# Calculated density of states near the Fermi level, change in volume per atom and distance to the site's neighbours for point defects in crystals that contain copper

The values in this table are density of states near the Fermi level, change in volume per atom and distance to the site's neighbours for 13 point defects in crystals that contain copper, calculated in VASP 6.6.1 at the PBE level.

```
crystal     crystal structure                                                               defect  DOS within 0.4 eV of the Fermi level (states/eV per atom)  change in volume (%)  mean distance to neighbours (Å)
CuAg2Sn                  Pmm2                                                             12.5% Ga                                                      0.277                -1.375                            2.860
Cu2Pt                   P-3m1                                           Fe-doped, cell of 27 atoms                                                      0.436                -1.023                            2.661
CuAu5Sn6                  R-3                                                               10% Zn                                                      0.376                -0.426                            2.841
CuAuSnBi                 P3m1                                           Sb-doped, cell of 36 atoms                                                      0.392                 0.043                            2.872
Al2NiCu                P4/mmm                                                             6.25% Ga                                                      0.237                 0.140                            2.726
CoNiCu                   P3m1                                                             11.1% Fe                                                      1.054                 0.398                            2.519
CuAu3                  P4/mmm  In-doped, +1.5% biaxial strain in the (001) plane, cell of 32 atoms                                                      0.301                 0.672                            2.895
LaCu2Si2               I4/mmm                                           Ge-doped, cell of 25 atoms                                                      0.288                 0.673                            2.514
TiCu                     Amm2                                                             5.56% Zr                                                      1.011                 1.224                            2.837
Al4CuRh                  I422                                           Au-doped, cell of 24 atoms                                                      0.407                 1.627                            2.658
MnNiCu2As2             P2_1/m                                                             12.5% Sb                                                      0.496                 1.736                            2.672
Al3Cu2                   R-3m                                                               25% Au                                                      0.307                 5.239                            2.831
CaCuP                P6_3/mmc                                                               25% Cd                                                      0.248                 7.196                            2.530
```

For these crystals, knowing the distance to the site's neighbours does not help much in guessing the density of states near the Fermi level. At the top end of the density of states near the Fermi level column sits CoNiCu with 11.1% Fe with 1.054 states/eV per atom. At the bottom end sits Al2NiCu with 6.25% Ga with 0.237 states/eV per atom.